Computed values for crystals of space group P-6m2: elastic constant C33 and shear modulus

Here is what I got for 11 crystals of space group P-6m2. The table lists their elastic constant C33 and shear modulus, all calculated with MACE-MPA-0 in MACE.

\begin{tabular}{lrr}
\hline
crystal & C33 (GPa) & shear modulus (GPa) \\
\hline
RbPb2AsBr2 & 47.7 & 11 \\
MgInAu2Sn & 104.0 & 16 \\
CuAu2Sn3 & 108.2 & 17 \\
Al2Ni7Pb2 & 199.7 & 28 \\
MgZnO2 & 208.5 & 47 \\
Nb4ZnPbC2 & 188.1 & 59 \\
ScTi4AlN2 & 245.1 & 61 \\
Sc2GaInO6 & 226.7 & 63 \\
Zr3TaC4 & 364.7 & 69 \\
Mn6PdIr & 168.9 & 79 \\
TiNbAlC & 258.2 & 92 \\
\hline
\end{tabular}

Crystals with a higher shear modulus mostly have a higher elastic constant C33 as well, though not in every case. I'd point to Mn6PdIr and MgZnO2 as one exception. The shear modulus is 79 GPa for Mn6PdIr and 47 GPa for MgZnO2, while the elastic constant C33 is 168.9 GPa for Mn6PdIr and 208.5 GPa for MgZnO2, so the elastic constant C33 of Mn6PdIr is lower despite its higher shear modulus. The mean shear modulus is 73 GPa among the 3 crystals that contain carbon, against 40 GPa among those that don't.